What follows are calculated maximum shift of a host atom and outward shift of the neighbours for 11 aluminium vacancies in crystals that contain nitrogen. I did the calculations in VASP at the PBEsol level.

| crystal | crystal structure | defect | max. shift of a host atom (Å) | mean outward shift of neighbours (Å) |
|---|---|---|---|---|
| ScAl6GaN8 | C2/m | Al vacancy (site 2 of 3), cell of 47 atoms | 0.163 | 0.132 |
| ScAlInN3 | P3m1 | Al vacancy, cell of 23 atoms | 0.171 | 0.142 |
| Sc5Al3N8 | Cmm2 | Al vacancy (site 1 of 2), cell of 31 atoms | 0.178 | 0.152 |
| Al5GaN6 | P3m1 | Al vacancy (site 5 of 5), cell of 47 atoms | 0.235 | 0.226 |
| Al2Ga2InN5 | Cm | Al vacancy (site 2 of 2), cell of 29 atoms | 0.283 | 0.245 |
| AlGaInN3 | P3m1 | Al vacancy (site 1 of 2), cell of 35 atoms | 0.395 | 0.364 |
| AlBSbN | P3m1 | Al vacancy, cell of 35 atoms | 0.407 | 0.406 |
| Al3P2N | P3m1 | Al vacancy (next to 3 N and 1 P), cell of 23 atoms | 0.419 | 0.236 |
| AlGaPN | P3m1 | Al vacancy, cell of 35 atoms | 0.448 | 0.445 |
| Sc2AlInN4 | P-4m2 | Al vacancy, cell of 31 atoms | 0.496 | 0.494 |
| Al4PN3 | P3m1 | Al vacancy (site 4 of 4), cell of 31 atoms | 0.550 | 0.185 |

Where the outward shift of the neighbours is larger, the maximum shift of a host atom is mostly larger as well. One case that goes against this is the Al vacancy in AlGaInN3 and the Al vacancy in Al4PN3: the Al vacancy in AlGaInN3 has the larger outward shift of the neighbours of the two (0.364 Å against 0.185 Å), yet its maximum shift of a host atom of 0.395 Å is smaller than the 0.550 Å of the Al vacancy in Al4PN3. Of all the crystals here, the Al vacancy in Sc2AlInN4 has the largest outward shift of the neighbours, 0.494 Å, and the Al vacancy in ScAl6GaN8 the smallest outward shift of the neighbours, 0.132 Å.